**Mean nearest-neighbour distance and surface energy, calculated for films that contain zinc**

This brief covers 17 films that contain zinc. Their mean nearest-neighbour distance and surface energy were calculated with PET-OMAD-S, run in UPET 0.3.1.

```
crystal            crystal structure    film  mean nearest-neighbour distance (Å)  surface energy (J/m²)
Ti2ZnSn(110)                    Pmmm  11.8 Å                               2.7803                  1.328
ZnCd3HgTe5(11-20)                R3m   9.2 Å                               2.7186                  0.225
TiZnTe4(100)                    P2/m  17.7 Å                               2.7112                  0.033
YZn4Au(11-20)                 P6/mmm   4.4 Å                               2.6840                  1.093
BaZn2As2(101)                 I4/mmm  11.7 Å                               2.6639                  0.598
Zn3Cu(0001)                 P6_3/mmc   4.3 Å                               2.6503                  1.037
ZnCdTe2(110)                   I-42d   6.7 Å                               2.6327                  0.303
ZnPt(110)                     P4/mmm  18.3 Å                               2.6323                  1.701
ZnSe(110)                zinc blende  17.9 Å                               2.4151                  0.394
Zn2Cd3Se3S2(010)                  Cm   8.3 Å                               2.3895                  0.371
Zn2AsBr(11-20)                   R3m   6.1 Å                               2.3891                  0.253
Zn3CdHgS5(11-20)                 R3m   3.9 Å                               2.3001                  0.302
Zn3HgS4(11-20)                  P3m1   3.9 Å                               2.2684                  0.302
ZnSb2O6(100)                P4_2/mnm   4.7 Å                               1.9303                  1.124
ZnWO4(001)                      P2/c   4.9 Å                               1.8045                  0.695
Zn2GeO4(110)                   I-42d   5.0 Å                               1.7979                  0.801
ZnSiN2(11-20)                    R3m   9.3 Å                               1.7602                  1.145
```

The highest surface energy belongs to ZnPt(110) and the lowest surface energy to TiZnTe4(100). The data show no evident relation between the surface energy and the mean nearest-neighbour distance. Crystals that contain tellurium (3 in the table) average 0.187 J/m² in surface energy, and the rest 0.796 J/m².